The table below holds change in volume per atom and distance to the site's neighbours for 16 point defects in crystals that contain tellurium. All values were calculated with PBEsol using VASP.

| crystal | crystal structure | defect | change in volume (%) | mean distance to neighbours (Å) |
|---|---|---|---|---|
| SnTe | I4/mmm | In-doped, +1% biaxial strain in the (001) plane, cell of 32 atoms | 0.11 | 3.19 |
| SnPbTeSe | R3m | 25% Sb | -1.85 | 3.09 |
| Mg3ZnTe4 | P-43m | Cl-doped, cell of 32 atoms | 0.17 | 2.98 |
| GeSn3Te4 | Cm | 12.5% As, +1.2% biaxial strain in the (10-10) plane | -2.60 | 2.97 |
| Te2Se | C2 | Bi-doped, cell of 24 atoms | 2.35 | 2.96 |
| Ge2TeS | Pm | Bi-doped, −1% biaxial strain in the (001) plane, cell of 32 atoms | 0.18 | 2.91 |
| Sn4Te3Se | C2/m | 12.5% Al | -3.17 | 2.88 |
| MgMnTeSe | Cm | Ga-doped, cell of 32 atoms | 0.55 | 2.84 |
| In3Ag3Hg2Te8 | P-4 | Cd-doped, cell of 32 atoms | -0.07 | 2.81 |
| MgZnTe2 | R3m | Al-doped, cell of 28 atoms | 1.47 | 2.74 |
| Li2Te | antifluorite | 12.5% As | -2.62 | 2.65 |
| Hg2TeSe | R3m | Al-doped, cell of 28 atoms | -0.77 | 2.59 |
| ZnCdTe2 | R3m | Cu-doped, −3% biaxial strain in the (0001) plane, cell of 28 atoms | -0.14 | 2.54 |
| PtBiTe | P2_13 | 12.5% W | -1.02 | 2.54 |
| CdHgTeS | R3m | P-doped, cell of 28 atoms | -0.57 | 2.47 |
| Be4TeO7 | F-43m | P-doped, cell of 48 atoms | 4.10 | 1.97 |

The table gives no clear link between distance to the site's neighbours and change in volume per atom. The largest change in volume per atom belongs to P-doped Be4TeO7 (4.10 %) and the smallest to Sn4Te3Se with 12.5% Al (-3.17 %).